Below are the volume per atom, Fermi velocity and density of states near the Fermi level of 10 crystals that contain lead, each obtained from a PBE calculation in Quantum ESPRESSO.

| crystal | structure | volume per atom (Å³) | mean Fermi velocity (×10⁵ m/s) | DOS within 0.2 eV of the Fermi level (states/eV per atom) |
|---|---|---|---|---|
| TiPbN2 | P-6m2 | 15.5 | 2.9 | 0.72 |
| SnPb | CsCl type | 30.1 | 12.2 | 0.64 |
| SiPb | CsCl type | 24.0 | 12.0 | 0.61 |
| Ti2SiPb | P-6m2 | 20.0 | 2.6 | 0.59 |
| AlPb | R-3m | 25.7 | 12.3 | 0.48 |
| InPb | R-3m | 29.9 | 11.4 | 0.47 |
| TiPbAsN | P3m1 | 19.9 | 6.9 | 0.45 |
| GaPb | NiAs type | 27.6 | 9.6 | 0.42 |
| GePb2C | P-4m2 | 26.0 | 4.2 | 0.35 |
| Pt3Pb | Cu3Au type | 17.6 | 2.9 | 0.29 |

The density of states near the Fermi level and the Fermi velocity show no consistent connection here. Pt3Pb sits at the bottom in density of states near the Fermi level with 0.29 states/eV per atom. TiPbN2 sits at the top with 0.72 states/eV per atom. Volumes from PBE tend to be slightly too large, which makes the densities slightly too low.